Computed values for films with (001) faces that contain nitrogen: ionisation energy, minimum direct gap and mean nearest-neighbour distance

This table covers 8 films with (001) faces that contain nitrogen. For each, the ionisation energy, minimum direct gap and mean nearest-neighbour distance were computed with r2SCAN. The unnamed code was used.

| crystal | crystal structure | film | ionisation energy (eV) | minimum direct gap (eV) | mean nearest-neighbour distance (Å) |
|---|---|---|---|---|---|
| ScN(001) | rock salt | 11.2 Å | 3.7 | 0.39 | 2.198 |
| YSc2N3(001) | Cmcm | 7.0 Å | 3.4 | 0.76 | 2.210 |
| Sr2NF(001) | Fd-3m | 7.9 Å | 2.5 | 1.08 | 2.547 |
| Sr10Br2N5F3(001) | – | 13 Å, Br at the surface | 3.9 | 1.37 | 2.585 |
| Sr10N5Cl2F3(001) | – | 13 Å, Cl at the surface | 3.3 | 1.50 | 2.572 |
| Ca2VN3(001) | C2/c | 11.5 Å | 4.6 | 1.91 | 1.973 |
| GeN2(001) | Pa-3 | 4.7 Å | 5.3 | 2.05 | 1.616 |
| Ca2PN3(001) | Cmce | 5.6 Å | 4.2 | 2.61 | 1.857 |

The mean nearest-neighbour distance ranges from 1.616 Å for GeN2(001) to 2.585 Å for Sr10Br2N5F3(001). In most cases, a larger mean nearest-neighbour distance goes with a lower ionisation energy. Exceptions may occur.

Sr10Br2N5F3(001) is an exception. Its mean nearest-neighbour distance is larger than that of YSc2N3(001) (2.585 Å against 2.210 Å). Yet its ionisation energy, 3.9 eV, is higher than that of YSc2N3(001), 3.4 eV. Sr2NF(001) and Sr10Br2N5F3(001) have nearly the same mean nearest-neighbour distance: 2.547 Å and 2.585 Å. Their ionisation energy differs clearly, 2.5 eV against 3.9 eV.